**A look at ionisation energy, electron affinity and band gap in films with (0001) faces**

None of the numbers below were measured. The ionisation energy, electron affinity and band gap of these 10 films with (0001) faces were calculated with LDA in VASP. These calculations start from structures that had already been relaxed with another method, PBE.

| crystal | crystal structure | film | ionisation energy (eV) | electron affinity (eV) | band gap (eV) |
|---|---|---|---|---|---|
| SiO2(0001) | – | 7 Å, O at the surface | 8.72 | 5.33 | 3.4 |
| Si2SO3(0001) | – | 7 Å, S at the surface | 7.27 | 4.65 | 2.6 |
| ZnSnO3(0001) | R-3 | 4.8 Å | 7.12 | 4.80 | 2.3 |
| LiTaO3(0001) | R-3 | 19.3 Å | 7.06 | 2.70 | 4.4 |
| AlGaO3(0001) | R-3 | 8.9 Å | 6.95 | 3.53 | 3.4 |
| In2S3(0001) | R-3c | 11.9 Å | 6.90 | 6.14 | 0.8 |
| Si2SeO3(0001) | – | 7 Å, Se at the surface | 6.59 | 4.42 | 2.2 |
| Si3N4(0001) | P6_3/m | 4.4 Å | 6.12 | 4.93 | 1.2 |
| Sn3N4(0001) | P6_3/m | 6.9 Å | 6.12 | 5.91 | 0.2 |
| AlN(0001) | P6_3/mmc | 18.8 Å | 5.40 | 2.25 | 3.1 |

There is a clear tendency here for a larger electron affinity to come with a smaller band gap. The trend does not hold for SiO2(0001) and Si2SeO3(0001). With 5.33 eV against 4.42 eV, SiO2(0001) is the one whose electron affinity is larger, but its band gap is larger (3.4 eV against 2.2 eV). Among the 6 crystals that contain oxygen, the mean band gap is 3.0 eV. The remaining crystals average 1.3 eV. No crystal in the table exceeds the band gap of LiTaO3(0001), at 4.4 eV, and none falls below that of Sn3N4(0001), at 0.2 eV.